## Crystals that contain silicon: Poisson's ratio and estimated Vickers hardness

For 9 crystals that contain silicon, the table gives the Poisson's ratio and estimated Vickers hardness as calculated with MACE-MPA-0 in MACE. The mean atomic mass does not come from the calculations. It follows from the formula.

| crystal | structure | Poisson's ratio | estimated Vickers hardness (GPa) | mean atomic mass (u) |
|---|---|---|---|---|
| Si4Ge3Sn3 | Imm2 | 0.34 | 3.4 | 68.6 |
| Si6SnC | R3m | 0.33 | 4.3 | 37.4 |
| Si7GeSn2 | Cm | 0.31 | 5.1 | 50.7 |
| Si5Ge2Sn2C | Cm | 0.30 | 4.7 | 53.5 |
| Si5Sn | Imm2 | 0.29 | 5.9 | 43.2 |
| SiGe3 | P-4m2 | 0.26 | 6.6 | 61.5 |
| SiGe | P-3m1 | 0.26 | 6.8 | 50.4 |
| SiGe9 | R3m | 0.26 | 6.5 | 68.2 |
| Si4SnC5 | Imm2 | 0.22 | 20.3 | 29.1 |

Si4Ge3Sn3 has the highest Poisson's ratio in the table, 0.34, and Si4SnC5 has the lowest Poisson's ratio, 0.22. Where the Poisson's ratio is higher, the estimated Vickers hardness tends to be lower. Compare Si7GeSn2 and Si5Ge2Sn2C. The Poisson's ratio of Si7GeSn2 is higher, 0.31 against 0.30, but its estimated Vickers hardness is higher: 5.1 GPa against 4.7 GPa. The 6 crystals that contain tin have a mean Poisson's ratio of 0.30, while the others average 0.26.